Calculations with Tersoff in LAMMPS provided the outward shift of the neighbours and maximum shift of a host atom of 11 silicon vacancies in crystals that contain germanium, which are summarized in the table below.

```
crystal  crystal structure                                                                 defect  mean outward shift of neighbours (Å)  max. shift of a host atom (Å)
Si5Ge3                P3m1                             Si vacancy (site 5 of 5), cell of 31 atoms                                −0.627                            2.5
Si11Ge3                R3m                            Si vacancy (site 9 of 11), cell of 41 atoms                                −0.622                            2.5
SiGe                    Cm                   Si vacancy (next to 1 Ge and 3 Si), cell of 35 atoms                                −0.589                            2.4
SiGe2                 C2/m                   Si vacancy (next to 2 Ge and 2 Si), cell of 35 atoms                                −0.588                            2.4
Si7Ge3                 R3m                             Si vacancy (site 4 of 7), cell of 39 atoms                                −0.450                            1.2
Si15Ge                  Cm                           Si vacancy (site 12 of 15), cell of 47 atoms                                −0.235                            0.7
Si5Ge                 Imm2                   Si vacancy (next to 2 Ge and 2 Si), cell of 29 atoms                                −0.096                            0.5
Si7Ge                  R3m                             Si vacancy (site 3 of 7), cell of 31 atoms                                 0.121                            0.2
SiGe7                P-43m                                           Si vacancy, cell of 31 atoms                                 0.146                            0.1
Si3Ge                  R3m                   Si vacancy (next to 3 Ge and 1 Si), cell of 27 atoms                                 0.146                            0.2
SiGe3                 C2/m  Si vacancy, +0.8% biaxial strain in the (100) plane, cell of 31 atoms                                 0.165                            0.2
```

There is a general tendency for the maximum shift of a host atom to be smaller in crystals whose outward shift of the neighbours is larger. Not every pair follows the rule. For the Si vacancy in SiGe3 the outward shift of the neighbours is 0.165 Å and for the Si vacancy in SiGe7 it is 0.146 Å, yet the maximum shift of a host atom of the Si vacancy in SiGe3 (0.2 Å) is larger than that of the Si vacancy in SiGe7 (0.1 Å).